Crystals of space group P2/m: mean nearest-neighbour distance and formation energy

Below are the mean nearest-neighbour distance and formation energy of 7 crystals of space group P2/m. All values come from calculations with r2SCAN in VASP.

```
crystal     mean nearest-neighbour distance (Å)  formation energy (eV/atom)
TaSbO5                                     1.93                     -2.2454
Y6ScInN8                                   2.39                     -1.7688
HfTa2N3                                    2.20                     -1.3194
Ti3Ta2NbC6                                 2.17                     -0.9380
Al6Cu2Rh                                   2.50                     -0.2933
Al3SbAs2                                   2.67                     -0.1221
InAgAu2Sn4                                 2.83                     -0.0127
```

Where the formation energy is higher, the mean nearest-neighbour distance is usually larger too. The tendency does not hold for Ti3Ta2NbC6 and Y6ScInN8. Of the two, Ti3Ta2NbC6 has the higher formation energy (-0.9380 eV/atom against -1.7688 eV/atom), while its mean nearest-neighbour distance is smaller: 2.17 Å against 2.39 Å. Averaged over the 3 crystals that contain tantalum, the formation energy comes to -1.5009 eV/atom. For the others the mean is -0.5492 eV/atom. Of all entries, InAgAu2Sn4 shows the highest formation energy and TaSbO5 the lowest, with -0.0127 eV/atom and -2.2454 eV/atom respectively.